Using MACE 0.3.16 with MACE-MPA-0, the volume per atom, elastic constant C12 and elastic constant C11 were calculated for each of 8 elemental crystals, and the table records the results.

| crystal | structure | volume per atom (Å³) | C12 (GPa) | C11 (GPa) |
|---|---|---|---|---|
| Ir | fcc | 14.342 | 318 | 706 |
| W | bcc | 15.999 | 259 | 587 |
| C | diamond | 5.725 | 169 | 738 |
| Ti | bcc | 16.992 | 95 | 71 |
| Si | diamond | 20.429 | 66 | 127 |
| Sn | I4_1/amd | 28.435 | 43 | 69 |
| Cd | fcc | 22.631 | 26 | 49 |
| Sn | Pm-3m | 29.202 | 13 | 110 |

The elastic constant C12 was highest for Ir and lowest for Sn (Pm-3m), with values of 318 GPa and 13 GPa. When the crystals were compared by elastic constant C12 and by volume per atom, a higher elastic constant C12 was mostly matched by a smaller volume per atom. One exception was Ir. Its elastic constant C12 of 318 GPa was higher than the 169 GPa of C, but its volume per atom of 14.342 Å³ was larger than the 5.725 Å³ of C.